For 12 films with (100) faces, the net spin moment per atom, work function and mean nearest-neighbour distance were calculated with PBEsol using VASP, and the results are given below.

| crystal | crystal structure | film | net moment per atom (μB) | work function (eV) | mean nearest-neighbour distance (Å) |
|---|---|---|---|---|---|
| Co2NiPt3(100) | C2/m | 13.1 Å | 0.908 | 5.484 | 2.5551 |
| FeCoB2(100) | Pmn2_1 | 7.5 Å | 0.274 | 5.150 | 1.9250 |
| FeNi3(100) | Pmmn | 4.0 Å | 1.191 | 5.065 | 2.3896 |
| FeNi4(100) | – | 7 Å, Ni at the surface | 1.073 | 4.914 | 2.3984 |
| Fe2Ni5(100) | C2/m | 5.0 Å | 1.281 | 4.829 | 2.3822 |
| Co2Sb(100) | P4/nmm | 9.3 Å | 0.670 | 4.591 | 2.4417 |
| NiCu(100) | C2/m | 13.6 Å | 0.160 | 4.554 | 2.4199 |
| MoO2(100) | rutile | 9.2 Å | 0.000 | 4.543 | 1.9157 |
| CoCu2(100) | I4/mmm | 3.7 Å | 0.587 | 4.536 | 2.3561 |
| LiFeAs(100) | P4/nmm | 5.6 Å | 0.483 | 4.035 | 2.3912 |
| MnFeCo(100) | I4mm | 7.0 Å | 2.221 | 4.028 | 2.3819 |
| LaMnRuSi2(100) | I-4m2 | 6.1 Å | 0.552 | 3.875 | 2.5090 |

Co2NiPt3(100) has the largest mean nearest-neighbour distance in the table, 2.5551 Å, and MoO2(100) has the smallest, 1.9157 Å. In this table, the net spin moment per atom and the mean nearest-neighbour distance show no clear relation.